# Calculated band gaps for crystals of space group I4mm

We calculated the band gaps of 8 crystals of space group I4mm with LDA, using FLEUR MaX-R8.1, and collect the values below. Structures used here come from earlier relaxations with PBE+D3(BJ). The mean atomic mass column is computed from the chemical formula alone.

| crystal | mean atomic mass (u) | band gap (eV) |
|---|---|---|
| InCuSn | 99.0 | 0.000 |
| MgSn2PbO4 | 66.6 | 1.649 |
| Ag4I2BrCl | 100.1 | 0.795 |
| Sn3PbO4 | 78.4 | 0.273 |
| InAuSn | 143.5 | 0.000 |
| Mg3PbO4 | 43.0 | 2.534 |
| YBiTeO2 | 91.5 | 0.804 |
| In2CuBi2 | 142.2 | 0.000 |

Crystals that contain indium (3 in the table) reach a mean band gap of 0.000 eV, compared with 1.211 eV for the rest. In most pairs of crystals, the one with the larger band gap has the lower mean atomic mass. Ag4I2BrCl and InCuSn go against this tendency. Ag4I2BrCl has the larger band gap (0.795 eV against 0.000 eV), yet its mean atomic mass, 100.1 u, is higher than that of InCuSn, 99.0 u. It remains open from these calculations whether all of the crystals can be made, since some exist only on paper.